Isotopically pure lattice thermal conductivity at 300 K and maximum zone-centre phonon frequency without LO shift of crystals of space group Imm2 from calculation

The table lists the isotopically pure lattice thermal conductivity at 300 K and maximum zone-centre phonon frequency without LO shift of 9 crystals of space group Imm2, calculated with r2SCAN in the unnamed plane-wave code.

| crystal | lattice thermal conductivity at 300 K, single isotopes (W/(m K)) | max. phonon at Γ, no LO shift (cm⁻¹) |
|---|---|---|
| Zn3Te2Se | 12 | 210 |
| Zn2CdSe3 | 8 | 216 |
| In5SbAs4 | 13 | 220 |
| GaIn4Bi2P3 | 3 | 303 |
| AlGaInAs3 | 22 | 365 |
| Al2Ga3As5 | 34 | 368 |
| Ga2InP3 | 50 | 380 |
| Al2Se2S | 14 | 491 |
| Al2Ga2InN5 | 84 | 768 |

Al2Ga2InN5 has the highest maximum zone-centre phonon frequency without LO shift in the table, and Zn3Te2Se has the lowest maximum zone-centre phonon frequency without LO shift. Crystals with a higher isotopically pure lattice thermal conductivity at 300 K tend to have a higher maximum zone-centre phonon frequency without LO shift as well. The trend does not hold for Zn3Te2Se and GaIn4Bi2P3. Although the isotopically pure lattice thermal conductivity at 300 K of Zn3Te2Se is higher (12 W/(m K) compared with 3 W/(m K)), its maximum zone-centre phonon frequency without LO shift is lower, at 210 cm⁻¹ against 303 cm⁻¹.